**Crystals that contain selenium, calculated maximum zone-centre phonon frequency without LO shift and mean nearest-neighbour distance**

For 11 crystals that contain selenium, the table lists maximum zone-centre phonon frequency without LO shift and mean nearest-neighbour distance as calculated at the r2SCAN+D3(BJ) level in the unnamed code. Note on the table: the mean atomic mass is taken from the formula and is not a calculated quantity.

```
crystal    structure  mean atomic mass (u)  max. phonon at Γ, no LO shift (cm⁻¹)  mean nearest-neighbour distance (Å)
HSeC2           C2/c                  26.0                                3223.3                                1.360
Ca2Al2Se5      P-3m1                  58.8                                 476.0                                2.523
MgSc2Se4        R-3m                  61.4                                 365.2                                2.539
GeSnSe2S2         Pm                  68.9                                 341.6                                2.513
AlAgSe2         P3m1                  73.2                                 369.5                                2.535
SnSeS           P2/m                  76.6                                 316.3                                2.622
ZrSe2           R-3m                  83.1                                 264.9                                2.689
TaCu3Se4       P-43m                  85.9                                 281.4                                2.434
WMoSe3S       Pmn2_1                  91.5                                 405.0                                2.466
InSbSe3          R3m                  94.7                                 211.2                                2.755
Bi4Te4SeS       P2/m                 145.7                                 184.4                                3.031
```

At the top end of maximum zone-centre phonon frequency without LO shift is HSeC2 with 3223.3 cm⁻¹. At the bottom end is Bi4Te4SeS with 184.4 cm⁻¹. Crystals with a higher mean atomic mass mostly have a lower maximum zone-centre phonon frequency without LO shift. WMoSe3S and GeSnSe2S2 go against this: WMoSe3S has the higher mean atomic mass of the two (91.5 u against 68.9 u), yet its maximum zone-centre phonon frequency without LO shift is higher (405.0 cm⁻¹ against 341.6 cm⁻¹).